Below are minimum optical phonon frequency, shear modulus and density of 12 crystals of space group P-43m. All values come from MACE-MPA-0 calculations in MACE.

```
crystal    min. optical phonon at Γ (cm⁻¹)  shear modulus (GPa)  density (g/cm³)
Nb2Cd3P4                                23                   23              5.3
Rb4ZrSe4                                32                    9              3.6
SrLiIn3P4                               51                   14              3.9
Mg3Cu3As4                               52                   21              4.6
Si3Sn5                                  52                   20              4.8
Zn3Sb2P4                                55                    7              4.3
Zn4TeSe3                                55                   24              5.1
Mg3Ni3P4                                89                   26              3.7
Al4As3P                                105                   38              3.3
Zr3GeO8                                120                   82              5.8
SnC7                                   236                  122              5.5
B4PN3                                  367                  103              3.2
```

The shear modulus is highest for SnC7, at 122 GPa, and lowest for Zn3Sb2P4, at 7 GPa. The minimum optical phonon frequency and the shear modulus largely follow each other: a higher minimum optical phonon frequency usually comes with a higher shear modulus. Zn3Sb2P4 departs from this. Its minimum optical phonon frequency is higher than that of Nb2Cd3P4 (55 cm⁻¹ against 23 cm⁻¹), yet its shear modulus is lower (7 GPa against 23 GPa).